# Computed bulk modulus and formation energy of crystals that contain nickel

The table lists bulk modulus and formation energy for 13 crystals that contain nickel. I calculated all values with PBEsol in the unnamed plane-wave code.

```
crystal,bulk modulus (GPa),formation energy (eV/atom)
Al3NiPtIr (P4mm),205.7,-0.8417
Ca2Ni2O5 (P4/mmm),152.7,-1.7731
AlNiRh (P3m1),198.3,-0.3554
ZrAlNi2 (P6_3/mmc),162.7,-0.6471
TaAl3Ni2 (P4/mmm),171.6,-0.5363
Ni8W (I4/mmm),248.6,-0.0850
GaNiCu (P3m1),150.4,-0.0578
Ni5SiAs (P4/mmm),205.9,-0.3985
Zn2NiPt (Pmmm),185.6,-0.4126
Ni7Cu4PdSn4 (Pmmm),169.7,-0.1512
NiSi (P2_13),200.6,-0.5002
NiPdSi4 (P4/mmm),149.0,-0.3542
BaNiIr2 (R3m),109.1,-0.0833
```

The formation energy ranges from -1.7731 eV/atom for Ca2Ni2O5 to -0.0578 eV/atom for GaNiCu. In this table the formation energy does not follow the bulk modulus in any clear way. Ca2Ni2O5 and GaNiCu have nearly the same bulk modulus, 152.7 GPa and 150.4 GPa, but clearly different formation energies: -1.7731 eV/atom and -0.0578 eV/atom.